Crystals of space group R-3 and their band gaps

For this table we took 13 crystals of space group R-3 and ran PBE calculations in CP2K to get their band gaps. We did not relax the structures in these runs. That had been done beforehand with PBEsol. The mean atomic mass column came from the formulas, not from the calculations.

\begin{tabular}{lrr}
\hline
crystal & mean atomic mass (u) & band gap (eV) \\
\hline
Na2NbOsO6 & 43 & 0.00 \\
Pt2Bi3Sb & 190 & 0.00 \\
La2ScTiO6 & 47 & 0.00 \\
LiTa2CuO6 & 53 & 0.96 \\
GaFeO3 & 35 & 0.97 \\
In6MoO12 & 51 & 2.14 \\
Ga2O3 & 37 & 2.71 \\
TaHO3 & 46 & 2.79 \\
Mg6WSeO12 & 30 & 2.79 \\
Sc3BiO6 & 44 & 3.00 \\
Mg6WSO12 & 28 & 3.05 \\
Mg6WTeO12 & 32 & 3.33 \\
Li8HfO6 & 22 & 5.61 \\
\hline
\end{tabular}

In the series Mg6WSO12 3.05 eV, Mg6WSeO12 2.79 eV, Mg6WTeO12 3.33 eV, with only one element changed down a group, the band gap did not rise or fall all the way through. As a tendency rather than a strict rule, the crystals with the higher mean atomic masses had the smaller band gaps. One exception was In6MoO12 against Na2NbOsO6. In6MoO12 had the higher mean atomic mass (51 u against 43 u), yet its band gap was larger, 2.14 eV against 0.00 eV.